**Band gap and mean nearest-neighbour distance across sheets that contain mercury**

The table below lists 10 sheets that contain mercury with their band gap and mean nearest-neighbour distance, all calculated with PBEsol in VASP 6.6.1.

```
crystal	band gap (eV)	mean nearest-neighbour distance (Å)
HgSbS3	1.254	2.38
NiHgCl4	1.165	2.42
HgSbSe2S	0.759	2.47
Ga3Hg3Te2Se4	0.000	2.52
HgGeBr6	1.465	2.53
GaHgSe2	0.000	2.54
HgSbSe3	0.557	2.54
ZnHgBr4	1.972	2.64
HgCl2	2.520	2.68
HgGeTe2	0.000	2.70
```

HgGeBr6 and GaHgSe2 have nearly the same mean nearest-neighbour distance (2.53 Å and 2.54 Å), yet their values of band gap differ clearly: 1.465 eV against 0.000 eV. If we compare the mean nearest-neighbour distance with the band gap, no consistent pattern appears for these crystals. For the 4 crystals that contain selenium, the mean band gap comes to 0.329 eV. The remaining crystals average 1.396 eV.